## Computed mean nearest-neighbour distance and density across crystals that contain oxygen

For 8 crystals that contain oxygen, the mean nearest-neighbour distance and density shown below come from calculations with PET-OMAD-S, run in UPET. The column for mean atomic mass is the exception here: it is read off the formula, not computed.

| crystal | structure | mean atomic mass (u) | mean nearest-neighbour distance (Å) | density (g/cm³) |
|---|---|---|---|---|
| Zr5Sn3O | P6_3/mcm | 92.03 | 2.67 | 8.0 |
| Ba2ZrNbO6 | P4/mmm | 55.48 | 2.22 | 6.5 |
| NaSrTa2O6 | Cmmm | 56.85 | 2.13 | 7.5 |
| Ta2O5 | C2/m | 63.13 | 1.88 | 5.8 |
| Cu3AgO2 | Cmce | 55.08 | 1.87 | 6.6 |
| WMo2TeO12 | I4mm | 43.46 | 1.85 | 5.2 |
| W2SO9 | Cmmm | 45.31 | 1.76 | 5.7 |
| CsBe2BO3F2 | R32 | 27.53 | 1.63 | 3.4 |

Looking at mean nearest-neighbour distance alone, Zr5Sn3O leads with 2.67 Å, and CsBe2BO3F2 trails with 1.63 Å. Where the mean atomic mass is higher, the mean nearest-neighbour distance is mostly larger too. Ta2O5 and Ba2ZrNbO6 go against this tendency. Ta2O5 has the higher mean atomic mass (63.13 u against 55.48 u), yet its mean nearest-neighbour distance is smaller than that of Ba2ZrNbO6: 1.88 Å compared with 2.22 Å.